**Defect formation energy, outward shift of the neighbours and maximum shift of a host atom for a set of point defects in crystals that contain carbon**

The table below lists the defect formation energy, outward shift of the neighbours and maximum shift of a host atom of 7 point defects in crystals that contain carbon, calculated with PET-MAD-S 1.6 in UPET 0.3.1.

| crystal | crystal structure | defect | defect formation energy (eV) | mean outward shift of neighbours (Å) | max. shift of a host atom (Å) |
|---|---|---|---|---|---|
| Si7C | Amm2 | Si-on-C antisite, cell of 32 atoms | -1.9 | 0.310 | 0.327 |
| GeSn2C | P-4m2 | Sn-on-Ge antisite, cell of 32 atoms | 0.7 | 0.131 | 0.145 |
| Nb2CN | R-3m | N vacancy, cell of 27 atoms | 1.4 | -0.013 | 0.055 |
| Hf2TiCN2 | Imm2 | C-on-N antisite (site 2 of 2), cell of 30 atoms | 1.6 | -0.024 | 0.045 |
| HfTa2C3 | Immm | Hf vacancy, cell of 29 atoms | 5.6 | 0.018 | 0.115 |
| ZrTi2CN2 | I4mm | Ti vacancy (next to 4 C and 2 N), cell of 29 atoms | 5.6 | 0.077 | 0.166 |
| Hf2NbC3 | I4/mmm | Hf vacancy, cell of 29 atoms | 7.7 | 0.053 | 0.102 |

The smallest maximum shift of a host atom is obtained for the C-on-N antisite in Hf2TiCN2 (0.045 Å) and the largest maximum shift of a host atom for the Si-on-C antisite in Si7C (0.327 Å). A larger maximum shift of a host atom mostly goes together with a larger outward shift of the neighbours in this table. An exception is found for the Hf vacancy in HfTa2C3 and the Hf vacancy in Hf2NbC3: the Hf vacancy in HfTa2C3 has the larger maximum shift of a host atom of the two (0.115 Å against 0.102 Å), yet its outward shift of the neighbours is smaller (0.018 Å against 0.053 Å). A mean maximum shift of a host atom of 0.087 Å is obtained for the 3 crystals that contain hafnium, compared with 0.173 Å for the others. Only neutral defects are considered. Their energies are for atoms exchanged with the pure elements.